For 9 crystals of space group Pm that contain tin, I calculated the density, mean nearest-neighbour distance and lattice parameter b with vdW-DF-cx as implemented in SIESTA 5.4.2. The results are collected in the following table. I derived the mean atomic mass from the chemical formula, not from the calculations.

<table>
<tr><th>crystal</th><th>mean atomic mass (u)</th><th>density (g/cm³)</th><th>mean nearest-neighbour distance (Å)</th><th>b (Å)</th></tr>
<tr><td>PtSnSe3S</td><td>97.13</td><td>7.08</td><td>2.526</td><td>3.777</td></tr>
<tr><td>Ge5Sn3</td><td>89.91</td><td>5.29</td><td>2.581</td><td>4.304</td></tr>
<tr><td>GeSn</td><td>95.67</td><td>5.37</td><td>2.639</td><td>4.376</td></tr>
<tr><td>CoAgPdSn</td><td>97.98</td><td>10.28</td><td>2.706</td><td>4.560</td></tr>
<tr><td>CuAgPdSn</td><td>99.14</td><td>10.10</td><td>2.743</td><td>4.541</td></tr>
<tr><td>Sn4Se3S</td><td>92.98</td><td>5.87</td><td>2.765</td><td>4.175</td></tr>
<tr><td>Sn4Te5S3</td><td>100.75</td><td>5.86</td><td>2.805</td><td>3.992</td></tr>
<tr><td>AgAuPdSn</td><td>132.49</td><td>12.32</td><td>2.844</td><td>4.683</td></tr>
<tr><td>InAg9AuSn</td><td>116.78</td><td>10.80</td><td>2.902</td><td>4.127</td></tr>
</table>

Of the crystals in the table, AgAuPdSn has the highest density (12.32 g/cm³) and Ge5Sn3 the lowest (5.29 g/cm³). Looking at the densities and mean atomic masses together, a higher density is mostly accompanied by a higher mean atomic mass. This does not hold for PtSnSe3S and Sn4Te5S3. Although the density of PtSnSe3S is higher (7.08 g/cm³ compared with 5.86 g/cm³), its mean atomic mass of 97.13 u is lower than the 100.75 u of Sn4Te5S3. Even with heavier atoms, Sn4Te5S3 is less dense than PtSnSe3S. The reason is the volume per atom, which is 28.57 Å³ for Sn4Te5S3 and 22.78 Å³ for PtSnSe3S. I find a mean density of 10.88 g/cm³ for the 4 crystals that contain silver, and 5.89 g/cm³ for the rest.